### Calculated density of states near the Fermi level, formation energy and density of crystals of three elements

For 11 crystals of three elements, the density of states near the Fermi level, formation energy and density were calculated with r2SCAN, using VASP, and the results are collected in the following table. It should be kept in mind that the mean atomic mass depends only on the formula and is not a computed result.

\begin{tabular}{lrrrr}
\hline
crystal & DOS within 0.2 eV of the Fermi level (states/eV per atom) & formation energy (eV/atom) & mean atomic mass (u) & density (g/cm³) \\
\hline
TaW2Mo2 (C2/m) & 0.41 & -0.075 & 148.1 & 15.18 \\
HfTaSi (P3\_212) & 0.61 & -0.302 & 129.2 & 12.19 \\
InAuPd6 (P4/mmm) & 0.87 & -0.277 & 118.8 & 12.49 \\
Nb6PtRh (P4/mmm) & 0.90 & -0.187 & 106.9 & 10.35 \\
ZrHf4C5 (I4/mmm) & 0.11 & -1.155 & 86.5 & 11.44 \\
Cu3AsSe4 (P-43m) & 0.36 & -0.194 & 72.7 & 5.62 \\
Al3Cu2Ir (Fmm2) & 0.30 & -0.300 & 66.7 & 8.09 \\
NaCu4Se3 (P4/mmm) & 0.37 & -0.390 & 64.3 & 5.84 \\
V3W2C5 (I-4m2) & 0.61 & 0.137 & 58.1 & 8.05 \\
Nb2SiC (Pmmn) & 0.51 & -0.384 & 56.5 & 6.58 \\
Ni3RuSi4 (Pm) & 0.20 & -0.527 & 48.7 & 6.56 \\
\hline
\end{tabular}

At one end of the range lies TaW2Mo2, whose density of 15.18 g/cm³ is the highest in the table. At the other end lies Cu3AsSe4, with 5.62 g/cm³. As a rule, though not without exceptions, the mean atomic mass is higher for those crystals whose density is higher. An exception to this is found in V3W2C5 and Cu3AsSe4. The density of V3W2C5 is higher (8.05 g/cm³ against 5.62 g/cm³), yet its mean atomic mass is lower, at 58.1 u compared with 72.7 u. That Cu3AsSe4 is less dense than V3W2C5 follows from the volumes per atom, 21.47 Å³ and 11.98 Å³. The larger volume of Cu3AsSe4 outweighs the effect of its heavier atoms. A second departure from the trend is seen for Nb2SiC and NaCu4Se3. Here the higher density is held by Nb2SiC, at 6.58 g/cm³ as opposed to 5.84 g/cm³, whereas its mean atomic mass of 56.5 u is lower than the value of 64.3 u calculated for NaCu4Se3. The atoms of NaCu4Se3 are heavier than those of Nb2SiC, yet NaCu4Se3 has the lower density. The reason is that they take up more room (18.27 Å³ against 14.25 Å³), and density is the mean atomic mass divided by the volume per atom. Averaged over the 3 crystals that contain copper, the density comes to 6.52 g/cm³, against 10.36 g/cm³ for the crystals that do not.